### Calculated degree of spin polarisation near the Fermi level and density of states near the Fermi level for elemental crystals

Calculations with PBE in SIESTA were carried out for 6 elemental crystals, and the resulting degree of spin polarisation near the Fermi level and density of states near the Fermi level are collected in the table. All structures were relaxed with PBEsol before these calculations were carried out.

| crystal | degree of spin polarisation (%) | DOS within 0.2 eV of the Fermi level (states/eV per atom) |
|---|---|---|
| Ni (fcc) | 79 | 1.6 |
| Co (I4/mmm) | 78 | 1.2 |
| Co (Fd-3m) | 72 | 1.1 |
| Co (Cmcm) | 66 | 1.0 |
| Fe (bcc) | 48 | 0.9 |
| Co (P6_3/mmc) | 65 | 0.9 |

A higher density of states near the Fermi level mostly goes together with a higher degree of spin polarisation near the Fermi level in this table. The lowest degree of spin polarisation near the Fermi level is obtained for Fe (48 %) and the highest degree of spin polarisation near the Fermi level for Ni (79 %).